# Crystals that contain copper and their Debye temperature and volume per atom

The Debye temperature and volume per atom given here for 10 crystals that contain copper are calculated values, obtained with PBE in VASP 6.6.1.

```
crystal   structure  elastic Debye temperature (K)  volume per atom (Å³)
YZn2Cu      Heusler                         204.68                  17.5
Cu3AgBr4      P-43m                         155.20                  25.3
NiCu         P4/mmm                         392.18                  11.4
CuAg3Br4      P-43m                         117.93                  29.2
Sc3Cu2Ru      P-3m1                         353.36                  17.1
NaCuHg        P-6m2                         153.23                  21.6
LiCuHgI4       P222                         113.29                  36.7
Sc2CuAg     Heusler                         301.51                  18.9
Cu5W         P6_322                         296.38                  12.8
Cu4Br3Cl      Pm-3m                         162.71                  19.1
```

A general tendency is observed for the volume per atom to fall as the Debye temperature rises. An exception is formed by Cu3AgBr4 and NaCuHg: Cu3AgBr4 has the higher Debye temperature (155.20 K against 153.23 K), yet its volume per atom is larger (25.3 Å³ against 21.6 Å³). The mean Debye temperature is 145.28 K among the 3 crystals that contain bromine and 259.23 K among the others.